## Crystals that contain silver: calculated density, shear modulus and longitudinal speed of sound

The following table summarises density, shear modulus and longitudinal speed of sound for 8 crystals that contain silver. The values were computed in UPET at the PET-OMAD-S level.

| crystal | density (g/cm³) | shear modulus (GPa) | longitudinal speed of sound (km/s) |
|---|---|---|---|
| Zr4Ag4Si5Ge3 (I-42m) | 7.1 | 68 | 5.5 |
| Ag2PdSn (Pmmn) | 10.7 | 32 | 3.9 |
| Al2GaAg3S6 (P31m) | 4.9 | 31 | 5.0 |
| Y3ZnAg2 (P-3m1) | 6.7 | 28 | 4.0 |
| MgAg2 (Immm) | 7.7 | 25 | 3.9 |
| La4AlAgSn2 (C2/m) | 7.1 | 22 | 3.6 |
| GaInAg2Te4 (I-4) | 6.0 | 17 | 3.3 |
| KAg3Br4 (Pm-3m) | 5.6 | 11 | 3.2 |

The highest longitudinal speed of sound in the table is found for Zr4Ag4Si5Ge3 (5.5 km/s), the lowest for KAg3Br4 (3.2 km/s). A general tendency is seen: as the shear modulus becomes higher, the longitudinal speed of sound mostly becomes higher too. An exception is seen for Ag2PdSn and Y3ZnAg2: Ag2PdSn has the higher shear modulus of the two (32 GPa against 28 GPa), yet its longitudinal speed of sound is lower (3.9 km/s against 4.0 km/s).